## Calculated elastic constant C13, volume per atom and elastic constant C33 of crystals that contain copper

For 9 crystals that contain copper, the elastic constant C13, volume per atom and elastic constant C33 were calculated with MACE-MPA-0. The calculations were run in MACE 0.3.16, and the results are collected in the table.

\begin{tabular}{lrrrr}
\hline
crystal & structure & C13 (GPa) & volume per atom (Å³) & C33 (GPa) \\
\hline
LaCu2PS2 & I4/mmm & 27.3 & 22.9 & 83 \\
AlCuTe2 & R3m & 27.4 & 28.2 & 78 \\
CuSnAs2 & I-42d & 51.4 & 24.8 & 79 \\
InCu3Au3Sn5 & P3m1 & 52.0 & 21.6 & 111 \\
Al4NiCu & P4/mmm & 67.1 & 15.8 & 200 \\
Sc3GaCu4O8 & P-3m1 & 94.9 & 12.8 & 336 \\
AlNiCu & I-4m2 & 102.7 & 14.3 & 107 \\
Co10NiCu & P3m1 & 103.4 & 11.0 & 371 \\
CuMo & R-3m & 130.9 & 14.1 & 326 \\
\hline
\end{tabular}

Crystals with a larger volume per atom tend to have a lower elastic constant C13. An exception is found for AlCuTe2 and LaCu2PS2: the volume per atom of AlCuTe2 is larger (28.2 Å³ against 22.9 Å³), yet its elastic constant C13 is higher (27.4 GPa against 27.3 GPa). For CuMo, an elastic constant C13 of 130.9 GPa is calculated, which is the highest in the table. The lowest elastic constant C13 is that of LaCu2PS2, 27.3 GPa.